Here we collect calculated values of the band gap and density for 7 crystals of space group P6/mmm that contain oxygen. Every value comes from PBEsol calculations run in VASP.

```
crystal,band gap (eV),density (g/cm³)
Gd2O3,1.5,6.287
KAs4BrO6,3.0,3.952
Y2O3,1.8,4.129
KAs4ClO6,3.3,3.651
KAs4IO6,2.4,4.204
CsW3O9,0.0,7.533
Pr2O3,0.0,5.427
```

Down the group, the band gap falls steadily: KAs4ClO6 3.3 eV, KAs4BrO6 3.0 eV, KAs4IO6 2.4 eV. As a general trend, a crystal with a higher density tends to have a smaller band gap. Compare Gd2O3 with Pr2O3. The density is 6.287 g/cm³ for Gd2O3 and 5.427 g/cm³ for Pr2O3, so Gd2O3 has the higher density, but its band gap is larger: 1.5 eV against 0.0 eV.